### Computed substitution energy, distance to the site's neighbours, density of states near the Fermi level and change in volume per atom of gold-doped crystals

The substitution energy, distance to the site's neighbours, density of states near the Fermi level and change in volume per atom shown in the table for 15 gold-doped crystals are not measured but computed, using PBEsol as implemented in the unnamed plane-wave code.

```
crystal,crystal structure,defect,substitution energy (eV),mean distance to neighbours (Å),DOS within 0.4 eV of the Fermi level (states/eV per atom),change in volume (%)
CuSn,NiAs type,"Au-doped, cell of 32 atoms",-0.3,2.7349,0.30,1.53
PdPtSi2,Pmc2_1,"Au-doped, cell of 32 atoms",1.7,2.6979,0.27,0.80
ZnCuS2,P3m1,"Au-doped, +2% biaxial strain in the (0001) plane, cell of 36 atoms",0.7,2.4160,0.49,0.78
PtSn2,fluorite,"Au-doped, cell of 24 atoms",1.1,2.8571,0.39,1.34
Ni4W,I4/m,"Au-doped, cell of 30 atoms",0.7,2.5985,0.97,2.06
Co,hcp,"Au-doped, cell of 36 atoms",0.9,2.5279,0.94,1.96
AlRu,CsCl type,"Au-doped, cell of 32 atoms",2.6,2.6099,0.79,1.13
Ti,hcp,"Au-doped, cell of 36 atoms",-0.9,2.8710,1.29,-0.20
CoSi2,fluorite,"Au-doped, cell of 24 atoms",2.0,2.5007,0.27,3.84
Y3Pd4,R-3,"Au-doped, cell of 28 atoms",0.2,2.9540,0.55,0.58
YMgAg,P-62m,"Au-doped, cell of 27 atoms",-1.3,2.9865,0.84,-0.36
Sb,R-3m,"Au-doped, cell of 32 atoms",0.4,2.8981,0.36,-2.32
Pt2Ge,P-62m,"Au-doped, cell of 27 atoms",0.4,2.8441,0.18,0.53
CaNi4O8,R-3m,"Au-doped, cell of 26 atoms",3.8,1.9949,0.43,3.16
Cu3Pd,Cu3Au type,"Au-doped, cell of 32 atoms",0.1,2.6094,0.34,0.62
```

For this set of crystals, the substitution energy and the density of states near the Fermi level vary largely independently of one another. Grouping the table in two, the 3 crystals that contain platinum reach a mean density of states near the Fermi level of 0.28 states/eV per atom, and the other crystals one of 0.63 states/eV per atom. These are neutral defects, and their energies are stated for the exchange of atoms with the pure elements.